For 10 crystals that contain hafnium, the density of states near the Fermi level and volume per atom were calculated at the PBE+rVV10L level using VASP 6.6.1. The results are collected in the following table. The mean atomic mass is not a result of the calculations. It follows directly from the chemical formula.

```
crystal            mean atomic mass (u)  DOS within 0.2 eV of the Fermi level (states/eV per atom)  volume per atom (Å³)
HfTe2 (CdI2 type)                   145                                                       0.28                 29.99
Zr2HfN3 (P-3m1)                      67                                                       0.31                 11.90
Hf2CrN3 (P-3m1)                      75                                                       0.32                 10.61
HfRu2N3 (P-3m1)                      70                                                       0.64                 10.23
HfMo2N3 (P-3m1)                      69                                                       0.50                 10.60
HfNbCN (P4/mmm)                      74                                                       0.37                 11.53
Hf2MoCN2 (P3m1)                      82                                                       0.35                 11.37
HfNbO4 (P-4m2)                       56                                                       0.68                 10.97
HfSnSe4 (P4/mmm)                    102                                                       0.58                 24.77
ZrHf (Cmmm)                         135                                                       1.60                 22.34
```

Of all entries, ZrHf has the highest density of states near the Fermi level (1.60 states/eV per atom) and HfTe2 the lowest (0.28 states/eV per atom). Knowing the volume per atom of a crystal in this table says little about its density of states near the Fermi level. The 6 crystals that contain nitrogen have a mean density of states near the Fermi level of 0.41 states/eV per atom. The others have a mean of 0.79 states/eV per atom.